For 10 crystals that contain strontium, the band gaps shown below come from calculations with HSE06@PBE, run in GPAW. Before these calculations, the crystal structures had been relaxed with PBEsol. The mean atomic mass is not a result of the calculations. It follows directly from the chemical formula.

| crystal | structure | band gap (eV) | mean atomic mass (u) |
|---|---|---|---|
| SrWS4 | I4_1/a | 2.1 | 66.62 |
| Sr2HfPbO6 | I4/m | 4.0 | 65.69 |
| Sr2TaAlO6 | P4/mmm | 3.0 | 47.92 |
| SrICl | half-Heusler | 5.3 | 83.32 |
| SrCaLi4Nb4O14 | Amm2 | 3.9 | 31.29 |
| Sr2LaNbO6 | Pmm2 | 4.0 | 50.30 |
| KSrIn3P4 | P-43m | 0.9 | 66.12 |
| SrMg2Sb2 | P-3m1 | 1.5 | 75.95 |
| K5BaSrSb3 | I-4m2 | 1.1 | 78.57 |
| SrHfGa2O6 | R32 | 5.0 | 50.16 |

Looking at band gap alone, SrICl leads with 5.3 eV, and KSrIn3P4 trails with 0.9 eV. Whatever connection there may be between mean atomic mass and band gap, it does not show up in these numbers.

Although Sr2HfPbO6 and KSrIn3P4 share nearly the same mean atomic mass (65.69 u and 66.12 u), they differ clearly in band gap, with 4.0 eV and 0.9 eV. The 5 crystals that contain oxygen have a mean band gap of 4.0 eV, the others one of 2.2 eV.